Calculations with PBEsol in the unnamed plane-wave code gave the surface energy and mean nearest-neighbour distance shown here. The table contains 9 films with (100) faces that contain silver.

| crystal | crystal structure | film | surface energy (J/m²) | mean nearest-neighbour distance (Å) |
|---|---|---|---|---|
| In2Ag(100) | I4/mcm | 6.8 Å | 0.689 | 2.8596 |
| BaMgAgGe2(100) | I-4m2 | 4.5 Å | 0.857 | 2.7212 |
| CeYAg2Se4(100) | C2/m | 12.3 Å | 0.209 | 2.7049 |
| Ag2HgSiTe4(100) | I-42m | 15.7 Å | 0.389 | 2.6040 |
| KAgSb2S4(100) | C2 | 17.1 Å | 0.044 | 2.5140 |
| InAgS2(100) | Pna2_1 | 10.5 Å | 0.403 | 2.4298 |
| Ba2CoAg2Se2O2(100) | I4/mmm | 4.0 Å | 0.745 | 2.3441 |
| CdAg2SiS4(100) | I-42m | 5.5 Å | 0.586 | 2.2324 |
| GaAg2BS4(100) | I-4 | 5.5 Å | 0.524 | 2.0859 |

The mean nearest-neighbour distance ranges from 2.0859 Å for GaAg2BS4(100) to 2.8596 Å for In2Ag(100). The surface energy and the mean nearest-neighbour distance show no clear relation in this table.